Table of formation energy and mean nearest-neighbour distance for 11 crystals that contain sodium. The calculations were done in SevenNet with SevenNet-l3i5.

```
crystal,structure,formation energy (eV/atom),mean nearest-neighbour distance (Å)
KNaTa2O6,P4/mmm,-2.653,2.16
NaSnS2,Fd-3m,-0.684,2.79
NaS,P-62m,-0.853,2.52
NaCuO2,P4/mmm,-0.771,2.03
NaYSn2O6,P4/mmm,-1.983,2.18
CsNaAu2,P4/mmm,-0.273,3.20
NaSmO2,P6_3/mmc,-2.538,2.20
NaCd2,cubic Laves,-0.147,3.18
KNaLi2Te2,Pmma,-1.042,3.01
NaIn,Fd-3m,-0.166,3.24
NaTa3O8,Pmmn,-2.744,1.92
```

Mean nearest-neighbour distance and formation energy tend to go up together here: where the mean nearest-neighbour distance is larger, the formation energy is mostly higher as well. Compare NaSmO2 with NaCuO2: mean nearest-neighbour distance is 2.20 Å and 2.03 Å, formation energy is −2.538 eV/atom and −0.771 eV/atom. So NaSmO2 has the larger mean nearest-neighbour distance but the lower formation energy. The formation energy of NaCd2 is highest in the table at −0.147 eV/atom, while that of NaTa3O8 is lowest at −2.744 eV/atom.